We report the band gap, ionisation energy and electron affinity of 20 films that contain barium. The values were obtained from HSE06@PBE calculations in GPAW. The geometries come from an earlier relaxation with PBE.

| crystal | crystal structure | film | band gap (eV) | ionisation energy (eV) | electron affinity (eV) |
|---|---|---|---|---|---|
| BaCdSbF(100) | P4/nmm | 9.3 Å | 1.31 | 3.5 | 2.21 |
| BaAg2SnSe4(001) | I222 | 12.9 Å | 1.41 | 5.5 | 4.04 |
| BaPbSeS(11-20) | R3m | 6.8 Å | 1.82 | 4.5 | 2.68 |
| BaSeS(010) | Cc | 9.8 Å | 2.18 | 5.0 | 2.79 |
| BaS2(010) | C2/c | 7.2 Å | 2.18 | 4.2 | 2.05 |
| BaO(110) | rock salt | 9.9 Å | 2.65 | 3.8 | 1.13 |
| Ba2SO(11-20) | P3m1 | 6.9 Å | 3.00 | 4.6 | 1.56 |
| BaSrO2(11-20) | R-3m | 7.6 Å | 3.03 | 4.1 | 1.07 |
| BaS(001) | rock salt | 9.6 Å | 3.11 | 4.9 | 1.79 |
| BaSe(110) | rock salt | 4.7 Å | 3.24 | 4.9 | 1.62 |
| Ba2HfO4(001) | I4/mmm | 6.8 Å | 3.89 | 4.8 | 0.94 |
| BaSr2PbO4(11-20) | – | 8 Å, Pb at the surface | 3.95 | 5.2 | 1.21 |
| BaHgO2(11-20) | R-3m | 4.2 Å | 4.17 | 5.8 | 1.68 |
| BaI2(010) | Pnma | 8.2 Å | 4.67 | 7.3 | 2.65 |
| BaSrCl4(110) | – | 10 Å, Sr at the surface | 5.81 | 7.4 | 1.58 |
| BaClF(100) | P4/nmm | 8.9 Å | 6.38 | 7.4 | 1.04 |
| BaCl2(010) | Pnma | 4.7 Å | 7.09 | 8.9 | 1.78 |
| BaSrF4(11-20) | R-3m | 6.5 Å | 7.17 | 8.0 | 0.80 |
| BaCaF4(11-20) | R-3m | 6.3 Å | 7.23 | 8.0 | 0.81 |
| BaCa2F6(010) | Immm | 11.7 Å | 7.30 | 8.9 | 1.60 |

Across the table, the band gap spans from 1.31 eV for BaCdSbF(100) up to 7.30 eV for BaCa2F6(010). Crystals with a larger band gap tend to have a higher ionisation energy as well.

BaSrO2(11-20) and BaAg2SnSe4(001) run against this tendency. BaSrO2(11-20) has the larger band gap of the two (3.03 eV against 1.41 eV), yet its ionisation energy is lower (4.1 eV against 5.5 eV). For the 3 crystals that contain chlorine, the mean band gap is 6.43 eV. The remaining crystals average 3.67 eV.